# Calculated density of states near the Fermi level and surface energy for films with (100) faces that contain nickel

Below are density of states near the Fermi level and surface energy of 11 films with (100) faces that contain nickel. None of the values is measured. They were computed in Quantum ESPRESSO with PBEsol.

\begin{tabular}{lrrrr}
\hline
crystal & crystal structure & film & DOS within 0.2 eV of the Fermi level (states/eV per atom) & surface energy (J/m²) \\
\hline
Al3CoNi2(100) & Cmmm & 8.1 Å & 0.439 & 1.9 \\
CoNiSi4(100) & Pmmn & 5.6 Å & 0.496 & 1.9 \\
Ni3Sb(100) & Pmmn & 8.4 Å & 0.930 & 1.4 \\
NiAs2(100) & Pnnm & 11.8 Å & 0.332 & 1.5 \\
Ni3Cu4(100) & C2/m & 8.2 Å & 1.023 & 2.1 \\
NiPtSiGe(100) & Pmn2\_1 & 7.0 Å & 0.470 & 1.7 \\
Ni2Ir3(100) & C2/m & 11.3 Å & 1.461 & 3.0 \\
CoNiSi2(100) & Pmn2\_1 & 7.8 Å & 0.482 & 2.3 \\
CoNiB2(100) & C2/m & 3.6 Å & 0.594 & 2.5 \\
VNi2(100) & Immm & 3.7 Å & 1.530 & 3.0 \\
CaNiGeH(100) & P4/nmm & 7.9 Å & 0.200 & 1.1 \\
\hline
\end{tabular}

VNi2(100) has the highest density of states near the Fermi level in the table: 1.530 states/eV per atom. CaNiGeH(100) has the lowest: 0.200 states/eV per atom. The surface energy and the density of states near the Fermi level tend to rise together. Crystals with a higher surface energy mostly have a higher density of states near the Fermi level. Not every pair fits. For Al3CoNi2(100), the surface energy is 1.9 J/m², higher than the 1.4 J/m² of Ni3Sb(100). Its density of states near the Fermi level of 0.439 states/eV per atom is lower than the 0.930 states/eV per atom of Ni3Sb(100).